The substitution energy and distance to the site's neighbours shown here were calculated for 10 silicon-doped crystals that contain tin with UPET at the PET-OMat-S level.

```
crystal,crystal structure,defect,substitution energy (eV),mean distance to neighbours (Å)
Ge2SnC,R3m,"Si-doped, cell of 28 atoms",0.0,2.426
Ca2SnPCl3,P4/mmm,"Si-doped, cell of 28 atoms",1.6,2.885
SrAlSnH,P3m1,"Si-doped, cell of 36 atoms",0.2,2.523
Ag4SnBi,F-43m,"Si-doped, cell of 24 atoms",0.9,3.379
SnSb,rock salt,"Si-doped, cell of 32 atoms",1.0,2.907
Ge9Sn,R3m,"Si-doped, cell of 30 atoms",0.1,2.466
Sn,diamond,"Si-doped, cell of 32 atoms",0.5,2.680
Ge3Sn,R3m,"Si-doped, +0.5% biaxial strain in the (0001) plane, cell of 28 atoms",0.1,2.475
GeSnO4,Pmn2_1,"Si-doped, cell of 24 atoms",-2.5,1.846
K2SnAs2S6,P-3,"Si-doped, cell of 33 atoms",-0.1,2.053
```

Most crystals with a higher substitution energy also have a larger distance to the site's neighbours, with some exceptions. The trend does not always hold. Si-doped Ca2SnPCl3 has a higher substitution energy than Si-doped Ag4SnBi (1.6 eV against 0.9 eV), yet its distance to the site's neighbours is smaller: 2.885 Å compared with 3.379 Å. The substitution energy ranges from -2.5 eV for Si-doped GeSnO4 to 1.6 eV for Si-doped Ca2SnPCl3. The mean substitution energy is -0.6 eV among the 4 crystals that contain germanium and 0.7 eV among the others.

The defects are neutral, and their energies are for atoms exchanged with the pure elements.